Listed here are 6 crystals of space group Pm-3m with their bulk modulus, density and transverse speed of sound, all calculated at the PET-MAD-S 1.6 level using UPET.

```
crystal  bulk modulus (GPa)  density (g/cm³)  transverse speed of sound (km/s)
Ti4BN3               252.21            5.094                               5.9
Ti3TaC4              246.54            7.384                               4.9
Zr3TaC4              218.34            8.322                               4.3
Hf3TaC4              235.81           13.142                               3.6
ZrHf3N4              225.12           12.054                               3.3
BaSr3S4               50.55            3.764                               3.0
```

In this table there is no clear relation between bulk modulus and density. Down the group the density climbs steadily: Ti3TaC4 7.384 g/cm³, Zr3TaC4 8.322 g/cm³, Hf3TaC4 13.142 g/cm³. The highest density belongs to Hf3TaC4 (13.142 g/cm³), the lowest density to BaSr3S4 (3.764 g/cm³).